**Calculated elastic constant C44 and formation energy for crystals that contain niobium**

The following table gives calculated elastic constant C44 and formation energy for 9 crystals that contain niobium. The calculations used HSE06 and were carried out with the unnamed plane-wave code.

| crystal | structure | C44 (GPa) | formation energy (eV/atom) |
|---|---|---|---|
| HfNb3CN3 | Pm-3m | 142.60 | -1.136 |
| ZrNbC2 | P-3m1 | 229.13 | -0.854 |
| Ti7NbC4 | R3m | 66.68 | -0.777 |
| NbMoSi | P-62m | 150.79 | -0.646 |
| NbGe2 | P6_222 | 118.92 | -0.412 |
| NbAl | P4/mmm | 113.34 | -0.368 |
| NbWMo2 | P4/mmm | 97.69 | -0.112 |
| NbRuMo2 | F-43m | 102.26 | -0.070 |
| NbZnAu6 | P4/mmm | 43.52 | -0.010 |

As a tendency, the elastic constant C44 is lower for crystals whose formation energy is higher. The tendency does not hold for NbAl and Ti7NbC4. Although the formation energy of NbAl is higher (-0.368 eV/atom compared with -0.777 eV/atom), its elastic constant C44, 113.34 GPa, is higher than that of Ti7NbC4, 66.68 GPa. The 3 crystals that contain carbon have a mean formation energy of -0.922 eV/atom, compared with -0.270 eV/atom for the others.